Table 1 lists the formation energy, density of states near the Fermi level, density and mean nearest-neighbour distance of 10 crystals of two elements, calculated at the PBEsol level with the unnamed code.

```
crystal  structure  formation energy (eV/atom)  DOS within 0.2 eV of the Fermi level (states/eV per atom)  density (g/cm³)  mean nearest-neighbour distance (Å)
Ti3Sn        Pm-3n                       -0.35                                                       1.64             6.28                                2.665
Y3O         P6_322                       -1.46                                                       1.26             5.25                                2.419
IrSe2       rutile                       -0.07                                                       1.10             9.51                                2.442
ThBi     CsCl type                       -0.59                                                       1.07            12.48                                3.366
ThBi          R-3m                       -0.30                                                       1.06            12.24                                3.358
Pd2Mo         Immm                       -0.14                                                       0.69            11.77                                2.706
NbPd2         Immm                       -0.46                                                       0.61            11.10                                2.777
TaPd2         Immm                       -0.49                                                       0.58            14.27                                2.762
ThN      rock salt                       -1.69                                                       0.48            12.15                                2.562
YC2         I4/mmm                       -0.23                                                       0.25             4.64                                1.675
```

In the present data, density and density of states near the Fermi level vary largely independently of each other. Similar densities do not guarantee similar densities of states near the Fermi level: ThBi (R-3m) and ThN have densities of 12.24 g/cm³ and 12.15 g/cm³ but densities of states near the Fermi level of 1.06 states/eV per atom and 0.48 states/eV per atom.